### Computed values of mean nearest-neighbour distance and maximum atomic spin moment for crystals that contain zinc

For 10 crystals that contain zinc, the table gives the mean nearest-neighbour distance and maximum atomic spin moment as calculated with LDA in SIESTA.

| crystal | mean nearest-neighbour distance (Å) | max. spin moment of an atom (μB) |
|---|---|---|
| Mn2ZnAu (P4/mmm) | 2.60 | 3.3 |
| TiZn2 (cubic Laves) | 2.59 | 0.7 |
| VMnZn6 (P4/mmm) | 2.59 | 2.1 |
| ZnFeTe2 (R3m) | 2.54 | 3.1 |
| MnZn (CsCl type) | 2.50 | 2.7 |
| ZnCoTe2 (R3m) | 2.46 | 0.9 |
| ZnCo (CsCl type) | 2.42 | 0.5 |
| MnZn3Be3Co (P-4m2) | 2.37 | 1.7 |
| MgZn2CuO4 (P3m1) | 1.94 | 0.0 |
| ZnNi2O4 (spinel) | 1.92 | 0.7 |

The largest maximum atomic spin moment in the table belongs to Mn2ZnAu, the smallest maximum atomic spin moment to MgZn2CuO4. As a tendency, the mean nearest-neighbour distance is larger in those crystals whose maximum atomic spin moment is larger. MnZn and TiZn2 go against this tendency: MnZn has the larger maximum atomic spin moment of the two (2.7 μB against 0.7 μB), yet its mean nearest-neighbour distance, 2.50 Å, is smaller than that of TiZn2, 2.59 Å. The 4 crystals that contain manganese have a mean maximum atomic spin moment of 2.5 μB, the others one of 1.0 μB.